# Table: work function and density of states near the Fermi level of films that contain arsenic

Below are 14 films that contain arsenic. Their work function and density of states near the Fermi level come from calculations with PBE, run in VASP.

| crystal | crystal structure | film | work function (eV) | DOS within 0.2 eV of the Fermi level (states/eV per atom) |
|---|---|---|---|---|
| LiFeAs(100) | P4/nmm | 5.7 Å | 4.0 | 0.62 |
| SrCu4As2(10-10) | R-3m | 4.9 Å | 3.9 | 0.60 |
| Ga2As(010) | – | 12 Å, As at the surface | 4.6 | 0.39 |
| AlGeAsSe(110) | P4/mmm | 16.4 Å | 4.1 | 0.21 |
| NbSiAs(100) | P4/nmm | 5.3 Å | 4.5 | 0.87 |
| SrNi2As2(100) | I4/mmm | 4.2 Å | 4.6 | 0.75 |
| Sc2Ta2GaAs(110) | F222 | 6.8 Å | 3.6 | 0.77 |
| BaCoCuAs2(100) | I-4m2 | 6.2 Å | 3.1 | 0.65 |
| Nb2AsP(100) | Imm2 | 6.8 Å | 4.6 | 0.66 |
| Mg2Sn2As3(11-20) | R3m | 10.1 Å | 4.2 | 0.16 |
| Cu2As(001) | P4/nmm | 5.9 Å | 5.0 | 0.46 |
| LaRh2As2(100) | P4/nmm | 4.3 Å | 4.0 | 0.93 |
| NaCuAs(11-20) | P6_3/mmc | 6.1 Å | 4.2 | 1.21 |
| CoPdAs(010) | Pnma | 3.7 Å | 4.7 | 0.94 |

For the density of states near the Fermi level, the two ends of the range are NaCuAs(11-20) and Mg2Sn2As3(11-20). NaCuAs(11-20) sits at the top with 1.21 states/eV per atom, and Mg2Sn2As3(11-20) sits at the bottom with 0.16 states/eV per atom. The density of states near the Fermi level does not follow the work function in any obvious way. Neither one rises or falls with the other across the table.